Table of maximum zone-centre phonon frequency without LO shift and transverse speed of sound for crystals that contain arsenic

The table lists the maximum zone-centre phonon frequency without LO shift and transverse speed of sound of 11 crystals that contain arsenic, calculated with optB88-vdW in CP2K 2026.2.

```
crystal             max. phonon at Γ, no LO shift (cm⁻¹)  transverse speed of sound (km/s)
CdPbAs2 (I-42d)                                      189                              1.65
AuSnAs (C2)                                          220                              1.68
SrCa2As2 (P-3m1)                                     214                              2.54
GaAs (zinc blende)                                   253                              2.75
TaAs (WC type)                                       241                              2.94
Al2SbAs (R3m)                                        346                              2.99
AlGa2As2P (I-4m2)                                    380                              3.22
AlAs (zinc blende)                                   349                              3.41
Al4As3P (P-43m)                                      390                              3.64
Al3As2P (I-4m2)                                      423                              3.72
Al3BAs2P2 (P3m1)                                     657                              3.98
```

The highest transverse speed of sound here belongs to Al3BAs2P2 (3.98 km/s), and the lowest to CdPbAs2 (1.65 km/s). Crystals with a higher transverse speed of sound generally have a higher maximum zone-centre phonon frequency without LO shift as well, though not without exception. SrCa2As2 and AuSnAs run against this trend. The transverse speed of sound of SrCa2As2 is higher (2.54 km/s versus 1.68 km/s), while its maximum zone-centre phonon frequency without LO shift is lower (214 cm⁻¹ versus 220 cm⁻¹). Averaged over the 6 crystals that contain aluminium, the transverse speed of sound is 3.49 km/s, compared with 2.31 km/s for the others.